### Minimum optical phonon frequency, lattice parameter c and band gap for a set of crystals of the CdI2 type that contain selenium

The table lists minimum optical phonon frequency, lattice parameter c and band gap for 6 crystals of the CdI2 type that contain selenium, calculated with r2SCAN+D3(BJ) in VASP.

```json
[
  {"crystal": "PtSe2", "min. optical phonon at Γ (cm⁻¹)": 176.20, "c (Å)": 5.213, "band gap (eV)": 0.0},
  {"crystal": "TiSe2", "min. optical phonon at Γ (cm⁻¹)": 145.67, "c (Å)": 6.034, "band gap (eV)": 0.0},
  {"crystal": "SiSe2", "min. optical phonon at Γ (cm⁻¹)": 134.24, "c (Å)": 6.151, "band gap (eV)": 0.7},
  {"crystal": "NiSe2", "min. optical phonon at Γ (cm⁻¹)": 132.13, "c (Å)": 4.913, "band gap (eV)": 0.0},
  {"crystal": "ZrSe2", "min. optical phonon at Γ (cm⁻¹)": 116.55, "c (Å)": 6.167, "band gap (eV)": 0.6},
  {"crystal": "HfSe2", "min. optical phonon at Γ (cm⁻¹)": 106.73, "c (Å)": 6.198, "band gap (eV)": 0.8}
]
```

The data show a tendency for band gap to increase with lattice parameter c: entries with a larger lattice parameter c mostly have a larger band gap. ZrSe2 and SiSe2 do not follow this tendency. ZrSe2 has the larger lattice parameter c (6.167 Å against 6.151 Å), but its band gap is smaller (0.6 eV against 0.7 eV). Going down the group in TiSe2 0.0 eV, ZrSe2 0.6 eV, HfSe2 0.8 eV, the band gap becomes larger each time.